**Single layers that contain sulfur: mean nearest-neighbour distance and energy above the bulk**

Shown below are 11 single layers that contain sulfur with their mean nearest-neighbour distance and energy above the bulk. All values were calculated with PET-OMat-S+D3(BJ) using UPET.

| crystal | mean nearest-neighbour distance (Å) | energy above the bulk (J/m²) |
|---|---|---|
| InSbTe2S | 2.844 | 0.40 |
| ZrSn3S8 | 2.572 | 0.33 |
| Mo2SeS3 | 2.419 | 0.52 |
| Sn2TeSe2S | 2.710 | 0.36 |
| LaBiS2O | 2.510 | 0.65 |
| TaInSe2S2 | 2.519 | 0.38 |
| Bi4Se5S | 2.884 | 0.34 |
| WMoTeS3 | 2.453 | 0.53 |
| W3MoSeS7 | 2.416 | 0.52 |
| W3MoSe2S6 | 2.427 | 0.52 |
| ZrSnS4 | 2.562 | 0.36 |

On the whole, the crystals whose mean nearest-neighbour distance is larger are those whose energy above the bulk is lower. One counterexample is LaBiS2O, whose mean nearest-neighbour distance of 2.510 Å is larger than that of Mo2SeS3 (2.419 Å), although its energy above the bulk, 0.65 J/m², is higher than the 0.52 J/m² of Mo2SeS3. InSbTe2S is another exception: it has the larger mean nearest-neighbour distance (2.844 Å against 2.562 Å for ZrSnS4), yet its energy above the bulk is higher, at 0.40 J/m² compared with 0.36 J/m². Of the crystals in the table, LaBiS2O has the highest energy above the bulk at 0.65 J/m², and ZrSn3S8 has the lowest, at 0.33 J/m².